**A table of elastic constant C33, density and elastic constant C11 for crystals of three elements**

Here are the elastic constant C33, density and elastic constant C11 I calculated for 12 crystals of three elements, using PBE as implemented in VASP. The mean atomic mass in the table is not a result of the calculations but follows directly from the formula.

```
crystal	structure	C33 (GPa)	density (g/cm³)	mean atomic mass (u)	C11 (GPa)
TlAu3O2	P-3m1	14	10.153	137.88	30
BaMg2Bi2	P-3m1	57	5.732	120.78	60
CoRu2W	P4/mmm	432	13.695	111.23	450
Cd2TeSe	P3m1	67	5.429	107.85	58
Hf2P2S	P-3m1	154	7.795	90.20	78
NaLuO2	I4_1/amd	126	7.399	57.49	244
Zn2AlNi3	P4/mmm	157	7.612	55.64	196
NaAgS	I4/mmm	47	3.170	54.31	30
Zr5CN4	I4/mmm	509	7.061	52.42	444
Zr2SN2	P6_3/mmc	252	5.486	48.50	263
MoTeO6	P4mm	325	4.733	39.94	324
Sc4AlN5	R-3m	445	4.202	27.68	412
```

Averaged over the 3 crystals that contain nitrogen, the elastic constant C11 is 373 GPa, compared with 163 GPa for the rest. The elastic constant C33 and the elastic constant C11 broadly go together here, so that a higher elastic constant C33 usually comes with a higher elastic constant C11. Not every pair fits, though. Cd2TeSe has an elastic constant C33 of 67 GPa and BaMg2Bi2 one of 57 GPa, so Cd2TeSe is the one with the higher elastic constant C33, and still its elastic constant C11 of 58 GPa is lower than the 60 GPa of BaMg2Bi2.

PBE usually gives volumes slightly larger than measured, and so densities that are slightly too low.